The table below lists the electronic permittivity and band gap of 9 crystals that contain oxygen, all calculated with LDA in VASP. The crystal structures were relaxed beforehand with r2SCAN, not with the method used for these values. Band gaps calculated with LDA are usually smaller than measured ones.

| crystal | structure | electronic relative permittivity | band gap (eV) |
|---|---|---|---|
| CaGaAsO | P6_3mc | 8.66 | 1.498 |
| TiSnO3 | P4mm | 6.81 | 0.879 |
| SrTi2PbO6 | Pmm2 | 6.49 | 2.006 |
| YAuO2 | R-3m | 5.63 | 2.558 |
| YCuO2 | R-3m | 4.93 | 2.665 |
| SnO2 | Pbcn | 4.52 | 1.324 |
| HfGeO4 | I4_1/amd | 4.30 | 4.213 |
| Th2SiGeO8 | I-4m2 | 3.86 | 4.345 |
| SiO2 | I-42d | 2.24 | 5.707 |

There is a general tendency for the band gap to be smaller when the electronic permittivity is higher, but it is a tendency, not a strict rule. Compare SrTi2PbO6 with SnO2. Although SrTi2PbO6 has the higher electronic permittivity, 6.49 against 4.52, its band gap of 2.006 eV is larger than that of SnO2, 1.324 eV. The band gap ranges from 0.879 eV for TiSnO3 up to 5.707 eV for SiO2.